Calculated net spin moments per atom are tabulated for 10 crystals of space group P3m1. Calculations were done with WC in SIESTA. Structures were relaxed beforehand with PBEsol, not with the method used here. The mean atomic mass is not a calculated result. It follows from the formula.

```
crystal        net moment per atom (μB)  mean atomic mass (u)
CaZn5CdCo5                        0.516                    65
GaCuO2                            0.000                    41
Co7Ag2Sn3                         0.698                    82
CoRu                              0.587                    80
Zn5CuO6                           0.000                    41
Ti2Nb3CrN6                        0.183                    43
Co7Pd2Sn3                         0.774                    82
MnFePb4Te2Se4                     0.748                   126
CdCu2O3                           0.059                    48
Co7Au2Sn3                         0.724                    97
```

A tendency is seen: as the mean atomic mass rises, the net spin moment per atom mostly rises with it. Against this trend, the net spin moment per atom of Co7Au2Sn3 (0.724 μB) is smaller than that of Co7Pd2Sn3 (0.774 μB), even though the mean atomic mass of Co7Au2Sn3 (97 u) is higher than that of Co7Pd2Sn3 (82 u). Averaged over the 3 crystals that contain copper, the net spin moment per atom is 0.020 μB. Over the remaining crystals it is 0.604 μB.